In this example we consider 12 crystals of space group Cmmm. For each of them the Young's modulus, mean nearest-neighbour distance, maximum zone-centre phonon frequency without LO shift and Poisson's ratio were calculated at the SevenNet-0 level using SevenNet 0.13.0, and the results are collected in the following table.

| crystal | Young's modulus (GPa) | mean nearest-neighbour distance (Å) | max. phonon at Γ, no LO shift (cm⁻¹) | Poisson's ratio |
|---|---|---|---|---|
| TiGeO4 | 269 | 1.9279 | 745 | 0.2644 |
| HfGe2SnO8 | 266 | 1.9506 | 779 | 0.2774 |
| HfGeO4 | 272 | 1.9511 | 767 | 0.2805 |
| ZrGeO4 | 249 | 1.9559 | 750 | 0.2881 |
| TaV2MoO8 | 142 | 1.9878 | 673 | 0.3715 |
| ThVB4 | 218 | 2.0284 | 829 | 0.3378 |
| La3TiAl2O9 | 198 | 2.0522 | 694 | 0.3123 |
| NaLiTa2O6 | 238 | 2.0860 | 883 | 0.2140 |
| Sr3TiRu2O9 | 168 | 2.1289 | 693 | 0.3240 |
| Ni3IrSi8 | 35 | 2.3529 | 334 | 0.4608 |
| Fe2Ni2PdPt3 | 167 | 2.6330 | 202 | 0.3258 |
| FePb3S4 | 58 | 2.7373 | 268 | 0.3314 |

The Poisson's ratio ranges from 0.2140 for NaLiTa2O6 to 0.4608 for Ni3IrSi8. Broadly speaking, the Young's modulus decreases as the Poisson's ratio increases in this set, so that a higher Poisson's ratio generally means a lower Young's modulus. The trend does not hold for HfGeO4 and NaLiTa2O6. Although the Poisson's ratio of HfGeO4 is higher (0.2805 compared with 0.2140), its Young's modulus of 272 GPa is higher than the 238 GPa of NaLiTa2O6. A word of caution is in order. Calculations like these do not reveal whether all of these crystals can be made, and some are known only on paper.